For 9 films with (100) faces, the mean nearest-neighbour distance and surface energy were calculated with PET-OMat-S+D3(BJ) using UPET, and the results are collected below.

<table>
<tr><th>crystal</th><th>crystal structure</th><th>film</th><th>mean nearest-neighbour distance (Å)</th><th>surface energy (J/m²)</th></tr>
<tr><td>BaCdSbF(100)</td><td>P4/nmm</td><td>9.3 Å</td><td>2.72</td><td>0.69</td></tr>
<tr><td>PtF4(100)</td><td>Fdd2</td><td>11.6 Å</td><td>1.92</td><td>0.92</td></tr>
<tr><td>SiGeO4(100)</td><td>P-42_1m</td><td>8.7 Å</td><td>1.78</td><td>1.31</td></tr>
<tr><td>GeSnO4(100)</td><td>Cmmm</td><td>9.7 Å</td><td>1.92</td><td>1.37</td></tr>
<tr><td>MgSiN2(100)</td><td>Pna2_1</td><td>7.9 Å</td><td>1.77</td><td>2.31</td></tr>
<tr><td>TaP2(100)</td><td>C2/m</td><td>15.4 Å</td><td>2.41</td><td>2.74</td></tr>
<tr><td>CoIrSi2(100)</td><td>P2_1</td><td>9.2 Å</td><td>2.30</td><td>2.82</td></tr>
<tr><td>Y2Sc2InN5(100)</td><td>C2/m</td><td>4.7 Å</td><td>2.11</td><td>3.00</td></tr>
<tr><td>YSc4N5(100)</td><td>C2/m</td><td>4.6 Å</td><td>2.04</td><td>3.47</td></tr>
</table>

The table shows no clear relation between mean nearest-neighbour distance and surface energy. Of all entries, BaCdSbF(100) has the largest mean nearest-neighbour distance, at 2.72 Å, and MgSiN2(100) the smallest mean nearest-neighbour distance, at 1.77 Å.